# The minimum direct gap, electron affinity and ionisation energy of single layers

The following table holds results for 16 single layers, namely their minimum direct gap, electron affinity and ionisation energy. These were computed with PBE0@PBE in GPAW 26.7.0. The calculations start from structures that were relaxed earlier with PBE.

| crystal | minimum direct gap (eV) | electron affinity (eV) | ionisation energy (eV) |
|---|---|---|---|
| Bi2As4Te3Se6 | 1.737 | 4.4 | 6.161 |
| As2Te3 | 1.750 | 3.9 | 5.384 |
| ZnGeI6 | 1.832 | 5.4 | 7.175 |
| BiSb3Te6 | 1.884 | 4.0 | 5.668 |
| BiSb5S9 | 1.914 | 4.8 | 6.519 |
| BiSb3Se6 | 1.940 | 4.6 | 6.223 |
| Bi4Te2Se3S | 2.186 | 4.5 | 6.349 |
| WMoTe4 | 2.207 | 3.1 | 5.276 |
| Hf2Se3S | 2.215 | 4.4 | 6.506 |
| GaBiTe2Se | 2.352 | 3.9 | 6.159 |
| WSe2 | 2.675 | 3.0 | 5.645 |
| WMoSe4 | 2.678 | 3.1 | 5.762 |
| GaTe | 2.970 | 3.3 | 6.021 |
| WMoS4 | 2.971 | 3.4 | 6.420 |
| GaInSe2 | 3.050 | 3.7 | 6.665 |
| MgSnO2 | 3.823 | 2.3 | 6.034 |

The electron affinity mostly runs against the minimum direct gap, so that a larger minimum direct gap tends to come with a smaller electron affinity. This does not hold for Bi4Te2Se3S and As2Te3. Although Bi4Te2Se3S has the larger minimum direct gap of the two (2.186 eV against 1.750 eV), its electron affinity is larger, at 4.5 eV against 3.9 eV. Likewise, GaInSe2 has a larger minimum direct gap than WSe2 (3.050 eV and 2.675 eV), while its electron affinity is larger than that of WSe2 (3.7 eV and 3.0 eV). A similar minimum direct gap does not mean a similar electron affinity here. The minimum direct gap is 2.207 eV for WMoTe4 and 2.215 eV for Hf2Se3S, while the electron affinity is 3.1 eV and 4.4 eV.